For 8 crystals of space group P-42_1c, the table gives the volume per atom and lattice parameter c as calculated in MACE at the MACE-MPA-0 level.

```
crystal  volume per atom (Å³)  c (Å)
Sc2O3                    14.7  5.562
Pd4S                     15.0  5.555
Pd4Se                    16.1  5.661
In2O3                    16.1  5.807
Y2O3                     18.5  6.028
Na3PS4                   22.1  7.171
Na3AsS4                  22.7  7.187
Na3SbS4                  24.2  7.399
```

Compared pair by pair, the crystal whose lattice parameter c is larger usually has the larger volume per atom too. Sc2O3 and Pd4S run counter to this tendency. The lattice parameter c of Sc2O3 (5.562 Å) exceeds that of Pd4S (5.555 Å), whereas the volume per atom of Sc2O3 (14.7 Å³) is smaller than that of Pd4S (15.0 Å³). The mean lattice parameter c is 7.252 Å among the 3 crystals that contain sodium and 5.723 Å among the rest.